# Point defects in crystals that contain titanium: density of states near the Fermi level, substitution energy and distance to the site's neighbours

We calculate the density of states near the Fermi level, substitution energy and distance to the site's neighbours of 14 point defects in crystals that contain titanium with PBE, running VASP, and collect the results in this table.

| crystal | crystal structure | defect | DOS within 0.4 eV of the Fermi level (states/eV per atom) | substitution energy (eV) | mean distance to neighbours (Å) |
|---|---|---|---|---|---|
| Ti2N | I4_1/amd | C-doped, cell of 30 atoms | 0.51 | 1.904 | 2.0877 |
| TiTa2C3 | P-3m1 | N-doped, cell of 24 atoms | 0.34 | -1.144 | 2.2243 |
| Hf2TiN3 | I4/mmm | Sn-doped, cell of 30 atoms | 0.37 | 6.520 | 2.2370 |
| Hf2TiC3 | P-3m1 | Nb-doped, cell of 24 atoms | 0.18 | 0.041 | 2.2440 |
| Ti3NbAl2C2 | P3m1 | Cl-doped, cell of 32 atoms | 0.42 | 1.620 | 2.2954 |
| TiWPC | P-6m2 | As-doped, cell of 32 atoms | 0.38 | 0.601 | 2.5581 |
| TiSi2 | Cmcm | Ta-doped, cell of 30 atoms | 0.31 | 0.745 | 2.7008 |
| Ti2RuRe | Heusler | W-doped, cell of 32 atoms | 0.70 | 1.110 | 2.7131 |
| ZrTiSi4 | F222 | Hf-doped, cell of 36 atoms | 0.36 | 0.116 | 2.7618 |
| TiAl5CoMo | P4/mmm | V-doped, cell of 32 atoms | 0.78 | 0.194 | 2.7699 |
| TiTaAl6 | P4/mmm | W-doped, +1% biaxial strain in the (001) plane, cell of 32 atoms | 0.28 | 0.835 | 2.8259 |
| Ti6Sn2B | P-62m | Sb-doped, cell of 27 atoms | 0.77 | -0.600 | 2.8443 |
| TiTaSi4 | F222 | Mo-doped, cell of 36 atoms | 0.32 | 0.763 | 2.8567 |
| Ti4AlCdC2 | P-6m2 | Zn-doped, cell of 32 atoms | 0.59 | 0.712 | 2.9884 |

Across these crystals, the distance to the site's neighbours and the substitution energy do not relate in any obvious pattern. With distances to the site's neighbours of 2.2243 Å and 2.2370 Å, N-doped TiTa2C3 and Sn-doped Hf2TiN3 are almost alike in this respect. Their substitution energies, -1.144 eV and 6.520 eV, are not. Sn-doped Hf2TiN3 has the highest substitution energy in the table, at 6.520 eV, and N-doped TiTa2C3 has the lowest, at -1.144 eV.

All defects are neutral. Their energies assume that atoms are exchanged with the pure elements.